This table gives calculated values of distance to the site's neighbours and change in volume per atom for 9 cobalt-doped crystals. The calculations were done with PBE in VASP.

```
crystal,crystal structure,defect,mean distance to neighbours (Å),change in volume (%)
RbCuTe,P4/nmm,"Co-doped, +1% biaxial strain in the (001) plane, cell of 24 atoms",2.7209,-0.06
LaNi2P2,I4/mmm,"Co-doped, cell of 25 atoms",2.2761,-0.02
Hf2CuSb3,P-4m2,"Co-doped, cell of 24 atoms",2.7975,-0.57
ZnAl2O4,spinel,"Co-doped, cell of 28 atoms",1.9509,-0.12
Cu3AsS4,Pmn2_1,"Co-doped, cell of 32 atoms",2.2041,0.22
Hf2Al3Pd,R-3m,"Co-doped, cell of 24 atoms",2.5379,-1.31
AlNi,P4/mmm,"Co-doped, −1% biaxial strain in the (001) plane, cell of 32 atoms",2.4913,-0.21
LaFeSi,P4/nmm,"Co-doped, cell of 24 atoms",2.3394,-0.08
ZnFe2O4,I4_1/amd,"Co-doped, cell of 28 atoms",1.9488,-1.61
```

The largest change in volume per atom in this table is that of Co-doped Cu3AsS4, 0.22 %, while the smallest is that of Co-doped ZnFe2O4, −1.61 %. In this table, the change in volume per atom and the distance to the site's neighbours show no clear relation to each other.